**Minimum direct gap and electron affinity for a set of films that contain aluminium**

Below are the minimum direct gap and electron affinity of 9 films that contain aluminium. The values come from r2SCAN calculations done in VASP, not from measurement. All structures were first relaxed with PBEsol and then used as they were.

| crystal | crystal structure | film | minimum direct gap (eV) | electron affinity (eV) |
|---|---|---|---|---|
| AlWN2(11-20) | P3m1 | 5.9 Å | 0.5 | 3.431 |
| Al3AsP2(11-20) | P3m1 | 5.9 Å | 0.7 | 5.136 |
| CaAlAs(11-20) | P3m1 | 9.9 Å | 0.7 | 3.300 |
| AlGaInSb3(100) | Imm2 | 11.1 Å | 0.8 | 4.082 |
| Al4AsP3(11-20) | R3m | 9.8 Å | 1.4 | 4.661 |
| AlSb(110) | – | 9 Å, Sb at the surface | 1.5 | 4.181 |
| Al2BiAs(11-20) | R3m | 4.2 Å | 2.0 | 3.518 |
| Al3GaS6(010) | Cm | 5.4 Å | 2.2 | 3.986 |
| AlPS4(100) | I-4 | 8.3 Å | 2.5 | 4.394 |

At the top of the range in minimum direct gap sits AlPS4(100) with 2.5 eV, and at the bottom AlWN2(11-20) with 0.5 eV. We see no clear connection between the minimum direct gap and the electron affinity among these crystals.